Table of electron affinity, band gap and ionisation energy for sheets that contain sulfur

I calculated the electron affinity, band gap and ionisation energy for 12 sheets that contain sulfur with rev-vdW-DF2, using VASP, and list the results below. The crystal structures were relaxed beforehand with PBE+D3(BJ).

```
crystal                     form  electron affinity (eV)  band gap (eV)  ionisation energy (eV)
MoSeS               single layer                    4.10            1.7                     5.8
ZrS2                    2 layers                    5.55            1.0                     6.5
WS2                 single layer                    3.98            1.9                     5.9
WTeS                single layer                    3.67            1.3                     5.0
SnS2                    5 layers                    5.46            1.3                     6.8
Sb2S3               single layer                    5.28            0.7                     6.0
Bi2S3               single layer                    5.47            1.1                     6.6
GaS                     3 layers                    4.16            1.9                     6.0
ZrSnS4                  2 layers                    6.54            0.2                     6.7
MoS2       turned 180°, S over S                    4.37            1.5                     5.9
Hf3TiS8             single layer                    5.77            0.6                     6.3
ZrHf3Se7S               2 layers                    5.31            0.4                     5.7
```

SnS2 has the highest ionisation energy in the table, at 6.8 eV, and WTeS the lowest, at 5.0 eV. On the whole, the ionisation energy rises with the electron affinity, though not for every pair. Hf3TiS8 goes against this. Its electron affinity is larger than that of SnS2 (5.77 eV against 5.46 eV), yet its ionisation energy is lower (6.3 eV against 6.8 eV). I see the same kind of exception when comparing ZrHf3Se7S with GaS. The electron affinity of ZrHf3Se7S is larger, 5.31 eV against 4.16 eV, yet the ionisation energy of ZrHf3Se7S is lower, 5.7 eV against 6.0 eV for GaS.